### Computed work function and density of states near the Fermi level of films that contain zirconium

The work function and density of states near the Fermi level shown here for 6 films that contain zirconium were obtained by calculation, with optB88-vdW as the method and VASP as the program. The structures used here were not relaxed with the same method. They had been relaxed earlier with PBEsol.

| crystal | crystal structure | film | work function (eV) | DOS within 0.2 eV of the Fermi level (states/eV per atom) |
|---|---|---|---|---|
| ZrN(001) | rock salt | 18.2 Å | 2.6 | 0.32 |
| ZrTi4N5(001) | Immm | 7.6 Å | 3.4 | 0.56 |
| ZrWC2(11-20) | P-6m2 | 9.1 Å | 3.7 | 0.64 |
| SrZrBi2(11-20) | R-3m | 6.5 Å | 3.8 | 0.91 |
| Zr3CN2(10-10) | P-3m1 | 11.3 Å | 3.8 | 0.34 |
| Zr2Ag(001) | I4/mmm | 17.9 Å | 4.0 | 1.05 |

The highest density of states near the Fermi level in the table belongs to Zr2Ag(001), at 1.05 states/eV per atom, and the lowest to ZrN(001), at 0.32 states/eV per atom. The density of states near the Fermi level and the work function tend to move together. A higher density of states near the Fermi level usually comes with a larger work function, but not in every case. ZrWC2(11-20) does not fit this tendency: its density of states near the Fermi level is higher than that of Zr3CN2(10-10) (0.64 states/eV per atom against 0.34 states/eV per atom), yet its work function is smaller (3.7 eV against 3.8 eV). If we separate out the 3 crystals that contain nitrogen, their mean density of states near the Fermi level is 0.41 states/eV per atom, against 0.87 states/eV per atom for the rest.